For 12 crystals of space group Cc, the following table gives the minimum optical phonon frequency and Young's modulus as calculated with MACE-MPA-0 in MACE.

| crystal | min. optical phonon at Γ (cm⁻¹) | Young's modulus (GPa) |
|---|---|---|
| Ti2N2O | 173.4 | 236.71 |
| AlInO3 | 97.3 | 99.92 |
| YMg2PO6 | 92.5 | 101.70 |
| MgAgAsS3 | 42.9 | 36.40 |
| TiSiN2O | 102.2 | 85.30 |
| Si3Ge3N8 | 128.1 | 260.27 |
| Zn4GeS6 | 52.7 | 69.02 |
| ZrSiN2O | 108.9 | 105.34 |
| SiCO4 | 48.1 | 115.99 |
| ZrTiN2O | 147.1 | 195.24 |
| HfSiN2O | 112.2 | 137.02 |
| BiPO5 | 49.0 | 61.45 |

Of all the crystals in the table, Si3Ge3N8 has the highest Young's modulus at 260.27 GPa, while MgAgAsS3 has the lowest Young's modulus at 36.40 GPa. If you sort the crystals by Young's modulus, the minimum optical phonon frequency generally climbs along with it, if not at every single step. Not all crystals follow this pattern. The Young's modulus is higher for SiCO4 (115.99 GPa) than for TiSiN2O (85.30 GPa), whereas the minimum optical phonon frequency of SiCO4 (48.1 cm⁻¹) is lower than that of TiSiN2O (102.2 cm⁻¹). The series TiSiN2O 85.30 GPa, ZrSiN2O 105.34 GPa, HfSiN2O 137.02 GPa changes only one element, each time to the next one down the group, and the Young's modulus goes up every time. The mean Young's modulus is 169.98 GPa among the 6 crystals that contain nitrogen, compared with 80.75 GPa among the rest.